Density and volume per atom, computed for crystals of space group C2

For 8 crystals of space group C2, this entry gives density and volume per atom as obtained from PBE calculations in VASP. Mean atomic masses in the table come directly from the formulas, not from the calculations.

```json
[
  {"crystal": "BaZr2O5", "density (g/cm³)": 5.65, "volume per atom (Å³)": 14.69, "mean atomic mass (u)": 50.0},
  {"crystal": "Ru3B2", "density (g/cm³)": 9.70, "volume per atom (Å³)": 11.12, "mean atomic mass (u)": 65.0},
  {"crystal": "SrO", "density (g/cm³)": 3.87, "volume per atom (Å³)": 22.23, "mean atomic mass (u)": 51.8},
  {"crystal": "Be3CdS4", "density (g/cm³)": 3.28, "volume per atom (Å³)": 16.92, "mean atomic mass (u)": 33.5},
  {"crystal": "Li", "density (g/cm³)": 0.57, "volume per atom (Å³)": 20.08, "mean atomic mass (u)": 6.9},
  {"crystal": "SiGe", "density (g/cm³)": 3.89, "volume per atom (Å³)": 21.48, "mean atomic mass (u)": 50.4},
  {"crystal": "BeCdS4", "density (g/cm³)": 3.32, "volume per atom (Å³)": 20.82, "mean atomic mass (u)": 41.6},
  {"crystal": "Si3B5", "density (g/cm³)": 2.64, "volume per atom (Å³)": 10.87, "mean atomic mass (u)": 17.3}
]
```

No clear relation between mean atomic mass and volume per atom appears in this table.